Calculated values of band gap and surface energy are tabulated for 16 films that contain arsenic. The method is PBEsol and the program Quantum ESPRESSO.

| crystal | crystal structure | film | band gap (eV) | surface energy (J/m²) |
|---|---|---|---|---|
| Ga3As2N(11-20) | P3m1 | 3.7 Å | 2.08 | 0.259 |
| GaInAsN(11-20) | P3m1 | 3.7 Å | 1.76 | 0.496 |
| GaIn2As2N(100) | Imm2 | 3.8 Å | 1.50 | 0.387 |
| Ga2In2SbAs3(11-20) | R3m | 4.2 Å | 1.36 | 0.452 |
| Al3Ga2Sb4As(11-20) | R3m | 4.3 Å | 1.31 | 0.508 |
| AlInAsP(11-20) | R3m | 8.2 Å | 1.23 | 0.678 |
| Ga2InAs2P(100) | I-4m2 | 4.0 Å | 1.14 | 0.540 |
| Ga2AsN(100) | Pmn2_1 | 5.4 Å | 0.93 | 0.802 |
| Ga2In3As2P3(010) | Imm2 | 8.2 Å | 0.84 | 0.661 |
| GaTlAsP(11-20) | R3m | 8.3 Å | 0.83 | 0.527 |
| BaCa2As2(100) | Cmc2_1 | 6.9 Å | 0.31 | 0.782 |
| Mo2As2O(0001) | R-3m | 18.9 Å | 0.00 | 0.755 |
| MnCuAs(100) | P4/nmm | 3.5 Å | 0.00 | 1.131 |
| NbAs(110) | I4_1md | 3.6 Å | 0.00 | 1.983 |
| Ga3In2As5(100) | C2 | 4.6 Å | 0.00 | 0.914 |
| Al3SbAs2(010) | Imm2 | 6.2 Å | 0.00 | 0.814 |

The surface energy ranges from 0.259 J/m² for Ga3As2N(11-20) to 1.983 J/m² for NbAs(110). Where the surface energy is higher, the band gap is mostly smaller.

Compare AlInAsP(11-20) with GaTlAsP(11-20): the surface energy is 0.678 J/m² and 0.527 J/m² respectively, so AlInAsP(11-20) has the higher surface energy, yet its band gap is larger (1.23 eV against 0.83 eV). Likewise, Ga2AsN(100) and Mo2As2O(0001) do not follow the pattern. Ga2AsN(100) has the higher surface energy, 0.802 J/m² against 0.755 J/m². Its band gap, however, is larger than the one obtained for Mo2As2O(0001): 0.93 eV compared with 0.00 eV. For the 10 crystals that contain gallium, the mean surface energy is 0.555 J/m². The remaining crystals give 1.024 J/m².